Minimum direct gaps for a set of crystals of three elements

For 20 crystals of three elements, the table shows the minimum direct gaps. These were obtained from PBEsol calculations in FLEUR. These calculations start from structures relaxed with PBE. The mean atomic mass in the table was not calculated. It is taken from the formula.

| crystal | mean atomic mass (u) | minimum direct gap (eV) |
|---|---|---|
| LaOF (P4/nmm) | 58.0 | 4.67 |
| La3ScO6 (R-3) | 55.8 | 3.91 |
| SrHCl (P4/nmm) | 41.4 | 3.86 |
| HfSi3O8 (C2/m) | 32.6 | 3.34 |
| YScO3 (P6_3/mmc) | 36.4 | 3.16 |
| PbTiO3 (P4mm) | 60.6 | 2.79 |
| Mg3Zn2O5 (C2/m) | 28.4 | 2.65 |
| CdSiO3 (R-3c) | 37.7 | 2.31 |
| MgZnBr4 (Cmmm) | 68.2 | 2.07 |
| GaAlN2 (I4_1/amd) | 31.2 | 1.96 |
| ScInO3 (R-3c) | 41.6 | 1.82 |
| ZnHgF4 (I4_1/amd) | 57.0 | 1.45 |
| TaAsO4 (Cmmm) | 53.3 | 1.23 |
| LaIn2N3 (P-3m1) | 68.4 | 0.73 |
| Sc3InN4 (Cmmm) | 38.2 | 0.73 |
| MgZnSe2 (R-3m) | 61.9 | 0.58 |
| Pb2TeSe (R-3m) | 155.2 | 0.56 |
| B4P3N (P-43m) | 18.8 | 0.47 |
| ZnHgS2 (P3m1) | 82.5 | 0.26 |
| Sc3GaN4 (P4/mmm) | 32.6 | 0.20 |

The mean atomic mass does not follow the minimum direct gap in any clear way in this table. At the top of the range in minimum direct gap stands LaOF, with 4.67 eV. At the bottom stands Sc3GaN4, with 0.20 eV. The mean minimum direct gap is 2.88 eV for the 9 crystals that contain oxygen. It is 1.17 eV for the remaining crystals.